## Crystals that contain nitrogen: maximum zone-centre phonon frequency without LO shift, Poisson's ratio and volume per atom

Calculated with PW91 in SIESTA, the maximum zone-centre phonon frequency without LO shift, Poisson's ratio and volume per atom of 13 crystals that contain nitrogen are collected in the table below.

```
crystal,"max. phonon at Γ, no LO shift (cm⁻¹)",Poisson's ratio,volume per atom (Å³)
YSc2N3 (I4/mmm),577,0.19,12.717
TiN (rock salt),509,0.22,9.645
ZrN (rock salt),480,0.25,12.217
ScInN2 (R-3m),564,0.26,12.376
HfN (rock salt),464,0.26,11.753
TiWCN (R3m),692,0.26,10.251
Y2InN3 (P-3m1),547,0.27,14.251
Al3P2N (I-4m2),523,0.27,17.052
MgSnN2 (R3m),634,0.29,14.837
InN (zinc blende),427,0.32,16.485
ScV2BrN2 (P-6m2),509,0.32,13.205
MgHg2N2 (P-3m1),386,0.34,14.498
YGaN2 (P-4m2),578,0.36,15.124
```

The Poisson's ratio and the volume per atom tend to rise together: crystals with a higher Poisson's ratio mostly show a larger volume per atom. An exception is TiWCN against YSc2N3: TiWCN has the higher Poisson's ratio of the two (0.26 against 0.19), yet its volume per atom of 10.251 Å³ is smaller than that of YSc2N3 (12.717 Å³).

Likewise, MgHg2N2 has a higher Poisson's ratio than Al3P2N (0.34 and 0.27, respectively), but the volume per atom of MgHg2N2 is smaller, at 14.498 Å³ against 17.052 Å³. The Poisson's ratio ranges from 0.19 for YSc2N3 to 0.36 for YGaN2. Along the series TiN 0.22, ZrN 0.25, HfN 0.26, where one element moves down its group, the Poisson's ratio rises at each step.